The table below lists the density and density of states near the Fermi level of 8 crystals of space group P2/m. I calculated all values with revTPSS in VASP 6.6.1.

| crystal | density (g/cm³) | DOS within 0.2 eV of the Fermi level (states/eV per atom) |
|---|---|---|
| RuW3 | 17.678 | 0.844 |
| AlNiCu2 | 7.624 | 0.439 |
| W3Mo | 17.064 | 0.456 |
| NbWMo2 | 12.123 | 0.456 |
| AlCu2Pt | 11.171 | 0.331 |
| TaW3 | 18.791 | 0.345 |
| Ni3Pt | 12.980 | 1.231 |
| NbW3 | 16.536 | 0.370 |

If I sort the table by density, TaW3 comes out on top at 18.791 g/cm³ and AlNiCu2 at the bottom at 7.624 g/cm³. Knowing the density of states near the Fermi level of a crystal in this table does not help much in guessing its density. On average, the density is 16.438 g/cm³ for the 5 crystals that contain tungsten and 10.592 g/cm³ for the rest.